Listed are 9 crystals that contain zirconium together with their mean nearest-neighbour distance and density of states near the Fermi level. The numbers come from calculations with rev-vdW-DF2, run in VASP. The mean atomic mass column is derived from the formula and is not a computed property.

```
crystal      structure  mean nearest-neighbour distance (Å)  DOS within 0.2 eV of the Fermi level (states/eV per atom)  mean atomic mass (u)
Zr2Si3Sn2C3        R3m                                 2.19                                                       0.42                 54.02
ZrN          NiAs type                                 2.29                                                       0.27                 52.62
ZrHfTaS6            Cm                                 2.50                                                       0.32                 71.45
ZrTiSe4           P2/m                                 2.60                                                       0.22                 75.83
ZrPdSe4           P2/m                                 2.60                                                       0.31                 85.59
Zr3Te2Se4        P-3m1                                 2.77                                                       0.23                 93.86
ZrMoTe4           P2/m                                 2.80                                                       0.71                116.26
SrZrAg2Sn2         R3m                                 2.82                                                       0.21                105.33
Zr3Sn            Pm-3n                                 2.88                                                       1.40                 98.10
```

Of all entries, Zr3Sn has the highest density of states near the Fermi level (1.40 states/eV per atom) and SrZrAg2Sn2 has the lowest density of states near the Fermi level (0.21 states/eV per atom). Knowing the mean atomic mass of a crystal here tells you little about its density of states near the Fermi level, because the two do not track each other in any clear way. For the 3 entries that contain tin, the density of states near the Fermi level averages 0.68 states/eV per atom. For all other entries the average is 0.34 states/eV per atom. Not every crystal here has been made, and these calculations cannot tell which ones can be. Some exist only on paper.